This table reports calculated substitution energy and distance to the site's neighbours for 12 zirconium-doped crystals. The calculations were made with PET-MAD-S 1.6 in UPET 0.3.1.

```
crystal	crystal structure	defect	substitution energy (eV)	mean distance to neighbours (Å)
NbNiSi	half-Heusler	Zr-doped, cell of 24 atoms	-1.47	2.489
Y2Sc3N5	C2/m	Zr-doped, cell of 30 atoms	-0.19	2.269
ScHf5	P-62m	Zr-doped, cell of 36 atoms	0.04	3.184
Ti2Pd	I4/mmm	Zr-doped, cell of 27 atoms	0.18	2.992
HfN	rock salt	Zr-doped, cell of 54 atoms	-0.22	2.310
Mo	bcc	Zr-doped, cell of 32 atoms	-0.24	2.807
WSi2	I4/mmm	Zr-doped, cell of 27 atoms	0.49	2.667
TaV2	cubic Laves	Zr-doped, cell of 24 atoms	0.67	3.017
LuCu5	I-4m2	Zr-doped, −2% biaxial strain in the (001) plane, cell of 24 atoms	0.20	2.846
HfTi3N4	R-3m	Zr-doped, cell of 32 atoms	0.33	2.213
Ta3Pb	Pm-3n	Zr-doped, cell of 32 atoms	-0.46	3.136
MoP	WC type	Zr-doped, cell of 36 atoms	-0.93	2.523
```

Of the crystals in the table, Zr-doped ScHf5 has the largest distance to the site's neighbours (3.184 Å) and Zr-doped HfTi3N4 the smallest (2.213 Å). The substitution energy does not follow the distance to the site's neighbours in any evident way here.